**Minimum direct gaps of crystals that contain oxygen**

For 16 crystals that contain oxygen I ran DD-r2SCANH calculations in VASP to get the minimum direct gaps. The values are in the table. The structures are not relaxed at this level. I took them from an r2SCAN relaxation done beforehand. The mean atomic mass is fixed by the formula, so it is not part of the calculated results. Whether every crystal here can be made is not something these calculations show. Some are only on paper.

```
crystal	minimum direct gap (eV)	mean atomic mass (u)
LiScO2 (P6_3/mmc)	6.606	21.0
ZnSnO3 (R3c)	4.132	46.4
V2MoO8 (Cmm2)	2.764	29.6
Sr6GeO8 (Fm-3m)	4.355	48.4
ZrSi2GeO8 (Pm)	4.139	29.0
RbTaO3 (cubic perovskite)	4.442	62.9
Bi4TeSO4 (Cmmm)	1.890	106.0
RbScO2 (P6_3/mmc)	3.842	40.6
Mg2ZrTiO6 (P4/mmm)	3.032	28.4
Hf3SnO8 (P-43m)	6.673	65.2
TeSeO4 (Ima2)	4.946	45.1
GeO2 (Pbca)	5.131	34.9
KNbO3 (R-3)	6.926	36.0
Hf3TiO8 (Cmmm)	3.613	59.3
ZrTiPb2O6 (P4/mmm)	2.979	64.9
Sr2ZrTiO6 (P4/mmm)	4.193	41.0
```

The minimum direct gap of KNbO3, 6.926 eV, is the largest minimum direct gap here, while that of Bi4TeSO4, 1.890 eV, is the smallest minimum direct gap. There is no clear trend linking the mean atomic mass to the minimum direct gap across these rows. For Hf3SnO8 and ZrTiPb2O6 the mean atomic mass is almost the same (65.2 u, 64.9 u). The minimum direct gap is not: 6.673 eV for Hf3SnO8, 2.979 eV for ZrTiPb2O6.